Calculations with PBEsol in the unnamed code provide the volumes per atom of the 11 crystals that contain indium gathered in the table below. The column of mean atomic masses is derived from the formulae and does not depend on the calculations.

```
crystal              mean atomic mass (u)  volume per atom (Å³)
Al5InN6 (P3m1)                         28                 11.24
ScIn2Cu3O6 (C2/m)                      47                 13.32
Al5InSbN5 (P3m1)                       37                 13.37
ScIn3N4 (P3m1)                         56                 15.11
Ti6InSn (P-6m2)                        65                 17.40
In2Pt (I4/mcm)                        142                 20.11
Li2La2GaIn11 (Fmm2)                   102                 23.75
Ga3InSb2As2 (Cm)                       90                 26.91
Al2InSb2P (P3m1)                       74                 27.76
AlGa2InBi2As2 (Pm)                    106                 28.39
GaInTe3 (C2/m)                        113                 30.54
```

The volumes per atom range from 11.24 Å³ for Al5InN6 up to 30.54 Å³ for GaInTe3. Comparing the volume per atom with the mean atomic mass, one finds that the two mostly rise together, a larger volume per atom going with a higher mean atomic mass in most of the table.

The tendency does not hold everywhere. Compared with In2Pt, Al2InSb2P has the larger volume per atom (27.76 Å³ against 20.11 Å³) but a mean atomic mass that is lower, 74 u against 142 u. Grouping the crystals shows a mean volume per atom of 27.40 Å³ for the 4 that contain gallium, set against 16.90 Å³ for all the others.